### Ionisation energy and band gap of films with (11-20) faces

Using GPAW with r2SCAN, I calculated the ionisation energy and band gap of 11 films with (11-20) faces, as listed below. All structures had been relaxed with PBEsol first, and the calculations here were done on those.

```json
[
  {"crystal": "Al2TeC(11-20)", "crystal structure": "R3m", "film": "7.2 Å", "ionisation energy (eV)": 4.803, "band gap (eV)": 1.1},
  {"crystal": "Ga3SbAs2(11-20)", "crystal structure": "P3m1", "film": "8.2 Å", "ionisation energy (eV)": 5.037, "band gap (eV)": 1.1},
  {"crystal": "GaIn2As3(11-20)", "crystal structure": "P3m1", "film": "8.4 Å", "ionisation energy (eV)": 5.180, "band gap (eV)": 1.3},
  {"crystal": "AlGaAsN(11-20)", "crystal structure": "P3m1", "film": "5.4 Å", "ionisation energy (eV)": 5.291, "band gap (eV)": 0.8},
  {"crystal": "GaInP2(11-20)", "crystal structure": "R3m", "film": "6.0 Å", "ionisation energy (eV)": 5.510, "band gap (eV)": 0.7},
  {"crystal": "BeGeAs2(11-20)", "crystal structure": "R3m", "film": "3.8 Å", "ionisation energy (eV)": 5.558, "band gap (eV)": 1.1},
  {"crystal": "Ga2InAs2P(11-20)", "crystal structure": "P3m1", "film": "4.0 Å", "ionisation energy (eV)": 5.577, "band gap (eV)": 2.0},
  {"crystal": "SiGe(11-20)", "crystal structure": "wurtzite", "film": "3.9 Å, H-capped", "ionisation energy (eV)": 5.712, "band gap (eV)": 3.3},
  {"crystal": "AlGaPN(11-20)", "crystal structure": "P3m1", "film": "3.5 Å", "ionisation energy (eV)": 5.880, "band gap (eV)": 2.9},
  {"crystal": "GaAlN2(11-20)", "crystal structure": "P3m1", "film": "7.9 Å", "ionisation energy (eV)": 5.933, "band gap (eV)": 2.7},
  {"crystal": "Na3YCl6(11-20)", "crystal structure": "R-3", "film": "7.0 Å", "ionisation energy (eV)": 7.442, "band gap (eV)": 5.3}
]
```

Crystals with a higher ionisation energy mostly had a larger band gap as well. GaInP2(11-20) and Al2TeC(11-20) did not fit this. The ionisation energy of GaInP2(11-20) was higher (5.510 eV against 4.803 eV), but its band gap was smaller, 0.7 eV against 1.1 eV.